# Table of crystals that contain tantalum with mean nearest-neighbour distance and density

Below are 11 crystals that contain tantalum. The columns give their mean nearest-neighbour distance and density. These values come from CHGNet 0.3.0 calculations in the chgnet package. The mean atomic mass is a property of the formula. The calculations do not produce it.

```
crystal             mean atomic mass (u)  mean nearest-neighbour distance (Å)  density (g/cm³)
HfTa3 (Cmmm)                         180                                 2.86             15.5
TaIr3 (Cu3Au type)                   189                                 2.78             20.8
ScTaV2Re2 (Imm2)                     117                                 2.70             11.9
Ta2NbSi6 (C222)                       69                                 2.58              7.8
TaP (I4_1md)                         106                                 2.54             11.0
TaWC2 (P4/mmm)                        97                                 2.22             14.8
TiTaNbC3 (I4mm)                       60                                 2.19              9.0
KLiTa2O6 (R3)                         50                                 2.02              6.5
Li2TaNbO6 (Pmm2)                      38                                 1.95              4.9
TaAlO4 (I4_1md)                       45                                 1.92              7.1
TaNbO5 (Pmn2_1)                       51                                 1.90              5.8
```

TaIr3 has the highest density in the table, at 20.8 g/cm³. Li2TaNbO6 has the lowest, at 4.9 g/cm³. The density mostly grows with the mean atomic mass. A few crystals may break this pattern. An exception: TaNbO5 has a mean atomic mass of 51 u, above the 45 u of TaAlO4. Its density, 5.8 g/cm³, is lower than the 7.1 g/cm³ of TaAlO4. Why is TaNbO5 less dense than TaAlO4 despite its heavier atoms? The answer is the volume per atom. It is 14.4 Å³ for TaNbO5 and 10.6 Å³ for TaAlO4. Density is the mean atomic mass over this volume. The volume difference is the whole reason. 4 crystals contain oxygen. Their mean density is 6.1 g/cm³. The mean for the others is 13.0 g/cm³.